Here we give the densities of states near the Fermi level for 8 crystals of three elements. These are calculated values, obtained with PBEsol in Elk 10.4.9. The crystal structures used here had been relaxed beforehand with r2SCAN. The mean atomic mass column needs no calculation, since it is fixed by the formula of each crystal.

```
crystal               mean atomic mass (u)  DOS within 0.2 eV of the Fermi level (states/eV per atom)
Pd6SiGe2 (P-6)                       90.21                                                      0.218
TaAlRu2 (Heusler)                   102.52                                                      0.034
TiTaSi2 (P-6m2)                      71.25                                                      0.440
Au2PdSn (P-6m2)                     154.77                                                      0.470
Al2CoAg (Heusler)                    55.19                                                      0.574
TaSn2B (P3m1)                       107.29                                                      0.218
Cu3SbS4 (I-42m)                      55.08                                                      0.204
ZnAgP (half-Heusler)                 68.07                                                      0.095
```

We see no consistent pattern linking mean atomic mass to density of states near the Fermi level among these crystals. At the two ends of the density of states near the Fermi level range stand Al2CoAg, at the top with 0.574 states/eV per atom, and TaAlRu2, at the bottom with 0.034 states/eV per atom. Although the mean atomic mass of Al2CoAg (55.19 u) is close to that of Cu3SbS4 (55.08 u), their density of states near the Fermi level differs clearly, at 0.574 states/eV per atom and 0.204 states/eV per atom.